### Calculated substitution energy and change in volume per atom of point defects in crystals that contain indium

Below are the substitution energy and change in volume per atom of 10 point defects in crystals that contain indium. The values come from SevenNet-l3i5 calculations done in SevenNet, not from measurement.

| crystal | crystal structure | defect | substitution energy (eV) | change in volume (%) |
|---|---|---|---|---|
| Sc5InN6 | P-3m1 | O-doped, cell of 36 atoms | -2.9 | 0.024 |
| InGaZnO4 | R3m | F-doped, cell of 28 atoms | -0.4 | 1.734 |
| GaIn3Te4 | I-42m | Al-doped, cell of 32 atoms | -0.3 | 0.206 |
| InPt7 | Fm-3m | Ga-doped, cell of 64 atoms | -0.3 | -0.443 |
| GaInSbAs | P3m1 | Zn-doped, cell of 36 atoms | 0.0 | -0.162 |
| Li2InNi | F-43m | Ag-doped, cell of 32 atoms | 0.1 | 0.811 |
| AlGaInP3 | P3m1 | Mg-doped, cell of 24 atoms | 0.4 | 1.594 |
| In4AsP3 | Cm | Pb-doped, cell of 32 atoms | 0.8 | 1.165 |
| Ga2InAsP2 | P3m1 | N-doped, cell of 24 atoms | 1.9 | -4.637 |
| Sc4In3N7 | C2/m | Se-doped, cell of 28 atoms | 2.0 | 5.568 |

At the top of the range in substitution energy sits Se-doped Sc4In3N7 with 2.0 eV, and at the bottom O-doped Sc5InN6 with -2.9 eV. Sorting by the change in volume per atom does not put the substitution energy in any recognisable order here. If we take only the 3 crystals that contain phosphorus, the mean substitution energy is 1.0 eV, compared with -0.3 eV for the remaining ones. Only neutral defects are considered, and any atom added or removed is exchanged with its pure element.